## Results for crystals that contain tellurium: extinction coefficient at 193 nm, mean nearest-neighbour distance, extinction coefficient at 589 nm and density

The values below are extinction coefficient at 193 nm, mean nearest-neighbour distance, extinction coefficient at 589 nm and density of 18 crystals that contain tellurium, computed with PBEsol as implemented in VASP.

```
crystal,extinction coefficient at 193 nm,mean nearest-neighbour distance (Å),extinction coefficient at 589 nm,density (g/cm³)
CdCu2SiTe4 (Aem2),2.23,2.577,1.1,5.9
ZnCuTe2 (P3m1),2.20,2.550,0.3,6.1
SnTe (rock salt),2.16,3.145,5.5,6.6
AlGaTeSeS (Cc),2.10,2.375,0.1,4.2
AlGa3Te2Se2S2 (P1),2.10,2.380,0.2,4.5
Ge3Te2Se (I4/mmm),2.09,2.841,6.2,6.3
Ga2TeSeS (Cc),2.06,2.382,0.2,4.7
In2Te3 (I4_1md),2.03,2.763,0.5,5.0
Sn3Te2Se (I4/mmm),2.00,3.028,5.4,6.5
Cu2HgGeTe2S2 (Fmm2),1.97,2.404,1.3,6.3
Zn3Cd2TeS4 (R3m),1.94,2.402,0.2,4.9
PbTe (NiAs type),1.93,3.243,4.2,8.2
AlGaTeS2 (Pmm2),1.90,2.341,0.0,3.8
Zn3Hg2TeS4 (R3m),1.88,2.405,0.5,6.1
Bi2Te3 (I4_1md),1.68,2.983,2.7,7.4
TeO2 (P4_12_12),1.55,1.918,0.0,6.1
CuTeCN (P6_3mc),1.42,1.567,0.3,4.0
Bi2TeO6 (Cmce),1.42,2.073,0.1,8.8
```

As a tendency, the mean nearest-neighbour distance grows with the extinction coefficient at 589 nm across these crystals. Compare CuTeCN and AlGaTeSeS: the extinction coefficient at 589 nm is 0.3 for CuTeCN and 0.1 for AlGaTeSeS, yet the mean nearest-neighbour distance of CuTeCN, 1.567 Å, is smaller than that of AlGaTeSeS, 2.375 Å.